## Crystals that contain copper: formation energy and density

Calculations with LDA in VASP 6.6.1 gave formation energy and density for 18 crystals that contain copper, as tabulated below.

```
crystal            formation energy (eV/atom)  density (g/cm³)
CoCuAgIr (P3m1)                          0.19            13.49
TaAlCuAg (F-43m)                         0.18            10.57
Ni2CuRu (Cmmm)                           0.13            10.50
CoNiCu (P3m1)                            0.05             9.72
CoCu3 (P4/mmm)                           0.10             9.66
MnNi2Cu (Cmmm)                           0.09             9.29
Nb3Co2Cu (P4/mmm)                       -0.03             9.27
Zn2AlCu5 (I4/mmm)                       -0.15             8.39
Mg3Cu2Ag3 (C222)                        -0.12             7.09
Cu2PBrN2 (P-6m2)                         0.47             6.54
NbCuN2 (R-3m)                           -0.71             6.42
InCuTe2 (P-4m2)                         -0.22             6.25
CuSbSe2 (P3m1)                           0.01             5.87
CuBSe2 (P3m1)                            0.08             5.79
ScGaCu2O4 (P-3m1)                       -2.13             5.55
CuPN2 (I-42d)                           -0.50             5.50
AlCuO2 (R-3m)                           -2.42             5.27
MgZn2CuO4 (Pm)                          -1.73             5.18
```

CoCuAgIr has the highest density, 13.49 g/cm³, and MgZn2CuO4 the lowest, 5.18 g/cm³. The table shows a tendency for formation energy to be higher where density is higher. CoNiCu and Cu2PBrN2 do not fit this pattern. Density is higher for CoNiCu (9.72 g/cm³ against 6.54 g/cm³), while its formation energy is lower (0.05 eV/atom against 0.47 eV/atom). Zn2AlCu5 and CuBSe2 also break the tendency. Zn2AlCu5 has the higher density of the two, 8.39 g/cm³ against 5.79 g/cm³, but its formation energy of -0.15 eV/atom is lower than the 0.08 eV/atom of CuBSe2. A similar density does not mean a similar formation energy: ScGaCu2O4 and CuPN2 have 5.55 g/cm³ and 5.50 g/cm³, but -2.13 eV/atom and -0.50 eV/atom. The 4 entries that contain cobalt have an average density of 10.54 g/cm³, compared with 7.01 g/cm³ for all other entries.